Using MACE-MPA-0 in MACE, we calculated the volume per atom, formation energy and density of 9 crystals that contain carbon, and the results are listed below. For mean atomic mass, the formula is all that is needed, so this column is not a calculated property.

| crystal | mean atomic mass (u) | volume per atom (Å³) | formation energy (eV/atom) | density (g/cm³) |
|---|---|---|---|---|
| AlGaC (half-Heusler) | 36.2 | 13.323 | 0.8314 | 4.5 |
| V4C (Pm-3m) | 43.2 | 12.560 | -0.1302 | 5.7 |
| Ga3Ni9C (P4/mmm) | 57.6 | 11.227 | -0.2339 | 8.5 |
| TiW3Si2C6 (P31m) | 60.6 | 11.927 | 0.1698 | 8.4 |
| BeSnTeC (I2_12_12_1) | 66.8 | 19.195 | 0.3603 | 5.8 |
| ZrHfC2 (P4/nmm) | 73.4 | 12.901 | -0.9487 | 9.5 |
| ZrW4C5 (P-6m2) | 88.7 | 10.768 | -0.1196 | 13.7 |
| Hf2TaC3 (C2/m) | 95.7 | 12.018 | -0.9361 | 13.2 |
| Hf2Ta3C5 (R-3m) | 96.0 | 11.607 | -0.8478 | 13.7 |

The largest volume per atom in the table belongs to BeSnTeC (19.195 Å³). The smallest volume per atom belongs to ZrW4C5 (10.768 Å³). There is a general tendency for the volume per atom to be smaller in crystals whose density is higher. Exceptions exist. Take ZrHfC2: its density, 9.5 g/cm³, is higher than that of TiW3Si2C6, 8.4 g/cm³. Yet its volume per atom, 12.901 Å³, is larger than that of TiW3Si2C6, 11.927 Å³. The higher density of ZrHfC2 compared with TiW3Si2C6 is explained by atomic mass. Its atoms average 73.4 u, against 60.6 u for TiW3Si2C6, which more than offsets its larger volume per atom. Density is simply mean atomic mass over volume per atom. Likewise, the density of Hf2TaC3 (13.2 g/cm³) is higher than that of Ga3Ni9C (8.5 g/cm³), yet the volume per atom of Hf2TaC3 is larger, at 12.018 Å³ against 11.227 Å³. Although the atoms of Hf2TaC3 take up more space than those of Ga3Ni9C, Hf2TaC3 is denser. This comes down to mass alone: a mean atomic mass of 95.7 u against 57.6 u. Density is mean atomic mass divided by volume per atom, and here the mass difference wins. The density of V4C is 5.7 g/cm³, almost the same as the 5.8 g/cm³ of BeSnTeC. Their volume per atom values are clearly apart, though, at 12.560 Å³ and 19.195 Å³.